Values of minimum direct gaps for crystals of three elements

The following 16 crystals of three elements are shown with minimum direct gaps. The calculations used PBEsol and were run in FLEUR. The mean atomic mass comes from the chemical formula, not from the calculations.

| crystal | structure | minimum direct gap (eV) | mean atomic mass (u) |
|---|---|---|---|
| Mg4TeSe3 | P-43m | 2.0 | 57.7 |
| MgZn5O6 | P3m1 | 1.0 | 37.3 |
| LaCrO3 | R-3c | 1.4 | 47.8 |
| Zn2TeSe | R3m | 0.5 | 84.3 |
| ZrHfO4 | P2_1/c | 3.7 | 55.6 |
| Zn4TeSe3 | P-43m | 1.0 | 78.3 |
| TiNiGe | half-Heusler | 1.4 | 59.7 |
| Sc3InN4 | I4/mmm | 0.6 | 38.2 |
| MgZnO2 | Pmc2_1 | 2.0 | 30.4 |
| K2AuP | Cmcm | 0.8 | 76.5 |
| ScAlO3 | Pnma | 4.8 | 24.0 |
| KNbS2 | P6_3/mmc | 1.4 | 49.0 |
| Ga2CoO4 | spinel | 0.8 | 37.5 |
| CaBe2P2 | P-3m1 | 1.3 | 24.0 |
| BaIBr | half-Heusler | 4.0 | 114.7 |
| GeSnO2 | P4mm | 1.7 | 55.8 |

ScAlO3 has the largest minimum direct gap in the table, 4.8 eV. Zn2TeSe has the smallest minimum direct gap, 0.5 eV. Sorting these crystals by minimum direct gap gives no clear order in mean atomic mass.